# Formation energy, density and mean nearest-neighbour distance of crystals of space group P-43m, a worked exercise

The formation energy, density and mean nearest-neighbour distance of 9 crystals of space group P-43m appear in the table that follows. They come from calculations with PBEsol, carried out in GPAW 26.7.0. The mean atomic mass is not a result of the calculations. It follows directly from the chemical formula.

\begin{tabular}{lrrrr}
\hline
crystal & formation energy (eV/atom) & density (g/cm³) & mean atomic mass (u) & mean nearest-neighbour distance (Å) \\
\hline
Ba4GeBr4 & -1.56 & 3.79 & 105 & 3.2066 \\
Al5Ga3Au4 & -0.39 & 8.59 & 94 & 2.6010 \\
In4As3P & -0.20 & 5.43 & 89 & 2.5871 \\
Ge3Sn4C & 0.35 & 5.88 & 88 & 2.4104 \\
In4AsN3 & 0.12 & 6.60 & 72 & 2.2470 \\
Pd4SnN4 & 1.02 & 7.88 & 67 & 2.1538 \\
Al3InP4 & -0.48 & 3.07 & 40 & 2.3963 \\
RbK3Na4S4 & -1.01 & 2.02 & 35 & 3.0246 \\
K5Na3S4 & -1.04 & 1.86 & 33 & 3.0323 \\
\hline
\end{tabular}

As a general tendency, where the formation energy is higher, the mean nearest-neighbour distance is smaller. This does not hold for every pair. Although the formation energy of In4As3P (-0.20 eV/atom) is higher than that of Al3InP4 (-0.48 eV/atom), the mean nearest-neighbour distance of In4As3P is larger: 2.5871 Å against 2.3963 Å. At one end of the range of mean nearest-neighbour distances stands Ba4GeBr4, with 3.2066 Å. At the other end is Pd4SnN4, with 2.1538 Å.